## Films that contain titanium: ionisation energy, electron affinity and band gap

SIESTA calculations with LDA+U give the ionisation energy, electron affinity and band gap of the 9 films that contain titanium listed here. The calculations use structures previously relaxed with PBEsol.

| crystal | crystal structure | film | ionisation energy (eV) | electron affinity (eV) | band gap (eV) |
|---|---|---|---|---|---|
| TiSiO4(100) | Cmmm | 9.4 Å | 7.9 | 6.9 | 0.985 |
| TiGeO4(010) | Cmmm | 12.9 Å | 7.9 | 6.3 | 1.584 |
| ZrTiO4(100) | Pmma | 7.8 Å | 6.8 | 4.1 | 2.795 |
| MgTi2O5(001) | Cmcm | 5.0 Å | 6.1 | 3.0 | 3.074 |
| HfTiO4(001) | P2_1 | 5.1 Å | 4.9 | 1.8 | 3.146 |
| TiO2(110) | I4_1/amd | 5.3 Å | 7.4 | 4.2 | 3.193 |
| Sr2ZrTiO6(100) | I4/m | 11.2 Å | 6.2 | 2.9 | 3.261 |
| MgTiO3(11-20) | R-3 | 5.1 Å | 6.9 | 3.5 | 3.451 |
| Sr2HfTiO6(100) | I4/m | 5.6 Å | 5.3 | 1.4 | 3.890 |

Ionisation energy and electron affinity tend to increase together across the table. Sr2ZrTiO6(100) and MgTi2O5(001) run against this trend. The ionisation energy of Sr2ZrTiO6(100) is higher (6.2 eV against 6.1 eV), but its electron affinity is smaller (2.9 eV against 3.0 eV).